For 13 crystals of two elements, volumes per atom were computed at the PBE level with the unnamed code, as listed below. The mean atomic mass is not a calculated result. It follows from the formula.

<table>
<tr><th>crystal</th><th>structure</th><th>volume per atom (Å³)</th><th>mean atomic mass (u)</th></tr>
<tr><td>Hf2H3</td><td>Pm-3m</td><td>10.4</td><td>72.00</td></tr>
<tr><td>Nb2C3</td><td>Pm-3m</td><td>13.2</td><td>44.37</td></tr>
<tr><td>CuP</td><td>P4/mmm</td><td>13.4</td><td>47.26</td></tr>
<tr><td>IrRu2</td><td>P6/mmm</td><td>15.4</td><td>131.45</td></tr>
<tr><td>HfB4</td><td>P6/mmm</td><td>17.3</td><td>44.35</td></tr>
<tr><td>Si7Ge</td><td>Cm</td><td>20.8</td><td>33.65</td></tr>
<tr><td>Pb3O2</td><td>P-3m1</td><td>20.8</td><td>130.72</td></tr>
<tr><td>Mg4Au</td><td>Cmmm</td><td>22.6</td><td>58.84</td></tr>
<tr><td>CsOs</td><td>R-3m</td><td>25.2</td><td>161.57</td></tr>
<tr><td>Tl2Re</td><td>rutile</td><td>26.5</td><td>198.32</td></tr>
<tr><td>SrLi6</td><td>P-3m1</td><td>27.0</td><td>18.47</td></tr>
<tr><td>Si3Se2</td><td>P-62m</td><td>29.5</td><td>48.44</td></tr>
<tr><td>BaY2</td><td>CdI2 type</td><td>38.6</td><td>105.05</td></tr>
</table>

BaY2 has the largest volume per atom in the table, 38.6 Å³, and Hf2H3 the smallest, 10.4 Å³. In this set, volume per atom shows no clear dependence on mean atomic mass.

PBE tends to overestimate volumes slightly. The densities are therefore usually slightly below the measured ones.